We consider 11 crystals of space group P3m1. Their shear modulus, volume per atom, Poisson's ratio and minimum optical phonon frequency, given in the table, are results of PET-OMAD-S+D3(BJ) calculations carried out in UPET 0.3.1.

| crystal | shear modulus (GPa) | volume per atom (Å³) | Poisson's ratio | min. optical phonon at Γ (cm⁻¹) |
|---|---|---|---|---|
| YScAlN3 | 130.4 | 10.942 | 0.23 | 149.36 |
| Si4SnC5 | 148.7 | 11.197 | 0.20 | 99.04 |
| Sc5In3N8 | 65.7 | 13.437 | 0.32 | 73.73 |
| AlGaIn4N6 | 59.5 | 13.703 | 0.33 | 48.07 |
| MgBeHgS3 | 20.2 | 19.814 | 0.36 | 35.86 |
| Ga2AsP | 40.8 | 20.728 | 0.28 | 56.62 |
| Al2AsP | 37.7 | 21.065 | 0.30 | 74.39 |
| Ga6As5P | 39.2 | 21.548 | 0.27 | 36.14 |
| AlGaIn4P6 | 32.5 | 23.008 | 0.31 | 34.06 |
| Zn2Cd2TeS3 | 18.2 | 23.111 | 0.37 | 27.62 |
| AlGaIn4As6 | 27.2 | 25.584 | 0.31 | 27.90 |

Among these crystals, Si4SnC5 has the highest shear modulus and Zn2Cd2TeS3 the lowest. On the whole, crystals with a higher minimum optical phonon frequency also have a higher shear modulus. One exception is Al2AsP. Its minimum optical phonon frequency of 74.39 cm⁻¹ exceeds the 48.07 cm⁻¹ of AlGaIn4N6, while its shear modulus, at 37.7 GPa, is lower than that of AlGaIn4N6, at 59.5 GPa. The shear modulus decreases steadily along AlGaIn4N6 59.5 GPa, AlGaIn4P6 32.5 GPa, AlGaIn4As6 27.2 GPa, where one element is replaced by the next one down its group.